**Results for point defects in crystals that contain oxygen: maximum atomic spin moment and maximum gap near the Fermi level**

The following table gives the maximum atomic spin moment and maximum gap near the Fermi level of 15 point defects in crystals that contain oxygen. Every value in it was calculated with PBEsol0 in VASP 6.6.1. The crystal structures had been relaxed beforehand with a different method, PBE.

| crystal | crystal structure | defect | max. spin moment of an atom (μB) | max. gap near the Fermi level (eV) |
|---|---|---|---|---|
| Al3InO6 | R3 | Zn-doped, cell of 40 atoms | 0.103 | 4.4 |
| InHO2 | Pmn2_1 | Zn-doped, cell of 32 atoms | 0.214 | 2.8 |
| HfSi2SnO8 | I-4m2 | 25% B | 0.223 | 2.7 |
| ScGaCu2O4 | P-3m1 | Cu vacancy, cell of 31 atoms | 0.240 | 1.8 |
| Na2PtO3 | Fddd | Ga-doped, cell of 24 atoms | 0.265 | 2.6 |
| ZrTiPb2O6 | Pmm2 | 8.33% P | 0.309 | 1.1 |
| MgZnO2 | R3m | P-doped, +3% biaxial strain in the (0001) plane, cell of 28 atoms | 0.347 | 1.3 |
| TiSiO4 | C2 | P-doped, cell of 36 atoms | 0.380 | 3.4 |
| LiMgVO4 | Cmcm | P-doped, cell of 28 atoms | 0.386 | 1.5 |
| W3MoO12 | P4 | W vacancy (site 3 of 3), cell of 31 atoms | 0.413 | 1.1 |
| AlInCdO4 | R3m | In vacancy, cell of 27 atoms | 0.555 | 1.2 |
| AlGaO3 | Cm | Ga vacancy (6-fold site), cell of 29 atoms | 0.678 | 3.3 |
| Zr3GeO8 | I-42m | Ta-doped, cell of 24 atoms | 0.683 | 4.1 |
| MgZn3O4 | Pm-3m | Cu-doped, cell of 32 atoms | 0.717 | 3.2 |
| LiScBi2O7 | C2 | 14.3% N | 0.826 | 2.5 |

If there is a connection between maximum gap near the Fermi level and maximum atomic spin moment in these crystals, the table does not show it clearly.